Crystals of space group P3m1 that contain sulfur: lattice parameter a and elastic constant C33

Each row gives the calculated lattice parameter a and elastic constant C33 of one of 14 crystals of space group P3m1 that contain sulfur (PET-OMat-S, UPET 0.3.1).

| crystal | a (Å) | C33 (GPa) |
|---|---|---|
| MgPbSeS | 4.3549 | 55.37 |
| Mg4Te2SeS | 4.3879 | 61.95 |
| Cd2TeS | 4.4364 | 70.63 |
| Mg6TeSe4S | 4.2606 | 74.52 |
| Cd4Se3S | 4.3453 | 76.95 |
| Mg6TeSeS4 | 4.1536 | 80.89 |
| Hg8SeS7 | 4.2647 | 81.09 |
| CdZnS2 | 4.0120 | 111.43 |
| CdCuS2 | 3.8897 | 115.93 |
| Mg2Zn4SeS5 | 3.9369 | 115.98 |
| Zn5CdSeS5 | 3.9344 | 123.70 |
| Zn2BeSe2S | 3.8590 | 135.42 |
| Be3Cd3TeS5 | 3.8429 | 140.67 |
| Be3HgTe2S2 | 3.9132 | 142.92 |

The largest lattice parameter a belongs to Cd2TeS (4.4364 Å), the smallest to Be3Cd3TeS5 (3.8429 Å). Broadly, lattice parameter a and elastic constant C33 run opposite, so a larger lattice parameter a usually means a lower elastic constant C33. Compare Cd2TeS and MgPbSeS: the lattice parameter a is 4.4364 Å against 4.3549 Å, so larger for Cd2TeS, but the elastic constant C33 of Cd2TeS, 70.63 GPa, is higher than the 55.37 GPa of MgPbSeS. Averaged over the 3 crystals that contain beryllium, the lattice parameter a is 3.8717 Å, against 4.1797 Å for the remainder.

Such calculations cannot tell whether each of these crystals can be made. Some exist only on paper.